## Crystals of three elements and their Young's modulus, density and longitudinal speed of sound

The calculations cover 15 crystals of three elements. They were run with MACE-MPA-0 in MACE 0.3.16. The table collects the resulting Young's modulus, density and longitudinal speed of sound.

<table>
<tr><th>crystal</th><th>structure</th><th>Young's modulus (GPa)</th><th>density (g/cm³)</th><th>longitudinal speed of sound (km/s)</th></tr>
<tr><td>Ti4VN5</td><td>R-3m</td><td>358.37</td><td>5.55</td><td>8.8</td></tr>
<tr><td>LuY3O6</td><td>R3</td><td>167.13</td><td>6.12</td><td>6.1</td></tr>
<tr><td>TlAuP2</td><td>R3m</td><td>29.26</td><td>7.81</td><td>3.0</td></tr>
<tr><td>ThLuAl6</td><td>P-6m2</td><td>93.41</td><td>5.83</td><td>4.8</td></tr>
<tr><td>Cd2AsI</td><td>R-3m</td><td>17.34</td><td>6.32</td><td>2.7</td></tr>
<tr><td>Cd2GeO4</td><td>I-42d</td><td>36.94</td><td>5.69</td><td>4.1</td></tr>
<tr><td>HfWO5</td><td>Pmn2_1</td><td>177.79</td><td>7.12</td><td>6.1</td></tr>
<tr><td>InBP2</td><td>P-4m2</td><td>62.28</td><td>4.33</td><td>5.1</td></tr>
<tr><td>SrGeS3</td><td>cubic perovskite</td><td>61.69</td><td>3.81</td><td>4.8</td></tr>
<tr><td>Zr2VN3</td><td>I4/mmm</td><td>286.35</td><td>6.70</td><td>7.6</td></tr>
<tr><td>Fe2CoNi9</td><td>Cmmm</td><td>270.71</td><td>8.71</td><td>6.4</td></tr>
<tr><td>Ni12Pd2Pt</td><td>C2/m</td><td>231.39</td><td>10.23</td><td>5.6</td></tr>
<tr><td>SiSnC2</td><td>P-4m2</td><td>213.84</td><td>5.34</td><td>7.0</td></tr>
<tr><td>TiNb3Al12</td><td>Im-3m</td><td>121.13</td><td>4.28</td><td>6.5</td></tr>
<tr><td>AgGaS2</td><td>I-42d</td><td>50.88</td><td>4.52</td><td>4.3</td></tr>
</table>

The range of the longitudinal speed of sound runs from 2.7 km/s for Cd2AsI to 8.8 km/s for Ti4VN5. Crystals with a higher longitudinal speed of sound mostly have a higher Young's modulus as well. This is a tendency, not a strict rule. Compare TiNb3Al12 with Ni12Pd2Pt. The longitudinal speed of sound of TiNb3Al12 is higher, 6.5 km/s against 5.6 km/s. But the Young's modulus of TiNb3Al12 is lower, 121.13 GPa against 231.39 GPa.